Calculations with GFN1-xTB in tblite yield the distance to the site's neighbours and change in volume per atom of 20 point defects in crystals that contain silicon, which the table collects.

```
crystal    crystal structure                                                               defect  mean distance to neighbours (Å)  change in volume (%)
Si5GeN8                   Pm                                                              6.25% O                             1.94                  1.90
Si3Ge4Sn                  Cm                                                              6.25% C                             2.10                 -4.73
SiC                   P6_3mc  P-doped, −1.6% biaxial strain in the (0001) plane, cell of 32 atoms                             2.19                  2.00
Si3C                   P-4m2  As-doped, +1.2% biaxial strain in the (001) plane, cell of 32 atoms                             2.37                 -0.51
Si3Ge3C2                 R3m                                           Ga-doped, cell of 32 atoms                             2.43                  1.05
SiGeSn                 P-3m1                                            P-doped, cell of 24 atoms                             2.46                 -0.74
SiGe             zinc blende                                                             6.25% As                             2.48                 -0.98
Si2Ge3Sn                P3m1                                                              16.7% P                             2.48                 -2.48
Si2Ge2Sn                 R3m                                                             8.33% Ga                             2.54                  0.30
Si2GeSn                 P3m1                                                             5.56% Ga                             2.56                  0.69
Si3Ge6Sn                 R3m                                           Ga-doped, cell of 30 atoms                             2.56                  0.48
SiSn                     R3m                                                                25% P                             2.58                 -5.11
SiGe2Sn                 P3m1                     5.56% As, +2% biaxial strain in the (0001) plane                             2.61                 -0.37
CoSi                   P2_13                                           Sb-doped, cell of 32 atoms                             2.64                  0.85
Si5Sn                   P2/m                                           Sb-doped, cell of 24 atoms                             2.67                 -0.70
SiGe5                   Imm2    In-doped, +1% biaxial strain in the (001) plane, cell of 30 atoms                             2.68                  0.28
Si3Ge5                 P-43m                                           Bi-doped, cell of 32 atoms                             2.71                  1.37
Si5Ge3Sn2                R3m                                           Sb-doped, cell of 30 atoms                             2.71                  1.25
SiGe3Sn2                P3m1                                           Sb-doped, cell of 36 atoms                             2.77                  0.03
SiSn7                  P-43m                                           Sb-doped, cell of 32 atoms                             2.82                  1.34
```

The largest distance to the site's neighbours in the table belongs to Sb-doped SiSn7, the smallest distance to the site's neighbours to Si5GeN8 with 6.25% O. Between distance to the site's neighbours and change in volume per atom, the values in the table reveal no clear connection. Similar distances to the site's neighbours, 2.56 Å and 2.58 Å, go with clearly different changes in volume per atom in Ga-doped Si3Ge6Sn and SiSn with 25% P: 0.48 % and -5.11 %. The 3 crystals that contain carbon have a mean distance to the site's neighbours of 2.33 Å, the others one of 2.55 Å.